Crystals of space group P-4m2 and their basal-plane product of resistivity and mean free path, lattice parameter a, c-axis Drude plasma energy and density

The following table gathers calculated basal-plane product of resistivity and mean free path, lattice parameter a, c-axis Drude plasma energy and density for 13 crystals of space group P-4m2. The calculations were performed in the unnamed plane-wave code at the r2SCAN level.

| crystal | basal-plane product of resistivity and mean free path (×10⁻¹⁶ Ω m²) | a (Å) | c-axis Drude plasma energy (eV) | density (g/cm³) |
|---|---|---|---|---|
| In2Ag2SnSb | 13.008 | 4.7515 | 6.344 | 7.555 |
| In2Au2SnSb | 13.459 | 4.7154 | 6.125 | 9.608 |
| In2Cu2SnSb | 12.963 | 4.5351 | 6.712 | 7.580 |
| In2Ni2SnSb | 13.401 | 4.3913 | 4.116 | 8.161 |
| Zr2PdSb3 | 14.602 | 3.9537 | 1.486 | 8.031 |
| Zr2AlSb3 | 16.140 | 3.9394 | 1.564 | 6.999 |
| Zr2CuSb3 | 17.496 | 3.9262 | 1.729 | 7.628 |
| TiWC2 | 10.000 | 3.3065 | 3.920 | 8.227 |
| WGeC2 | 7.806 | 3.2554 | 5.152 | 9.098 |
| VWC2 | 9.399 | 3.2491 | 4.869 | 8.887 |
| TaSiC2 | 9.492 | 3.2207 | 3.758 | 7.839 |
| MoSiC2 | 7.482 | 3.1464 | 4.820 | 5.234 |
| WSiC2 | 7.161 | 3.1461 | 5.289 | 8.309 |

At 17.496 ×10⁻¹⁶ Ω m², the basal-plane product of resistivity and mean free path of Zr2CuSb3 is the largest in the table, whereas that of WSiC2, at 7.161 ×10⁻¹⁶ Ω m², is the smallest. On the whole, crystals with a larger lattice parameter a also have a larger basal-plane product of resistivity and mean free path, though the tendency is not without exceptions. Compare In2Ag2SnSb with Zr2CuSb3. With 4.7515 Å against 3.9262 Å, In2Ag2SnSb has a larger lattice parameter a, yet its basal-plane product of resistivity and mean free path of 13.008 ×10⁻¹⁶ Ω m² is smaller than the 17.496 ×10⁻¹⁶ Ω m² of Zr2CuSb3.